Calculations were carried out with GPAW at the PBEsol level for 7 crystals that contain copper. The degree of spin polarisation near the Fermi level, net spin moment per atom, density and mean nearest-neighbour distance obtained are listed below.

| crystal | structure | degree of spin polarisation (%) | net moment per atom (μB) | density (g/cm³) | mean nearest-neighbour distance (Å) |
|---|---|---|---|---|---|
| Al5CoCu3 | P2/m | 14.7 | 0.059 | 4.664 | 2.386 |
| CoCu3 | Cu3Au type | 69.8 | 0.303 | 9.248 | 2.512 |
| CoCu3 | Pmm2 | 55.6 | 0.373 | 9.264 | 2.453 |
| AlCoCuRu | F-43m | 43.4 | 0.381 | 8.546 | 2.510 |
| InCo2Cu | Cm | 56.6 | 0.655 | 9.438 | 2.482 |
| Co4NiCu5 | Cm | 62.1 | 0.665 | 9.287 | 2.432 |
| Co2CuPt | Cm | 67.0 | 0.906 | 12.975 | 2.494 |

The density ranges from 4.664 g/cm³ for Al5CoCu3 to 12.975 g/cm³ for Co2CuPt. A higher density is, in most cases, accompanied by a larger net spin moment per atom. Not every pair fits. For CoCu3 (Cu3Au type) the density is 9.248 g/cm³ and the net spin moment per atom is 0.303 μB. For AlCoCuRu they are 8.546 g/cm³ and 0.381 μB. The net spin moment per atom of CoCu3 (Cu3Au type) is smaller, although its density is higher. The density of CoCu3 (Cu3Au type), 9.248 g/cm³, is close to that of Co4NiCu5, 9.287 g/cm³. The net spin moment per atom, however, is 0.303 μB for CoCu3 (Cu3Au type) and 0.665 μB for Co4NiCu5.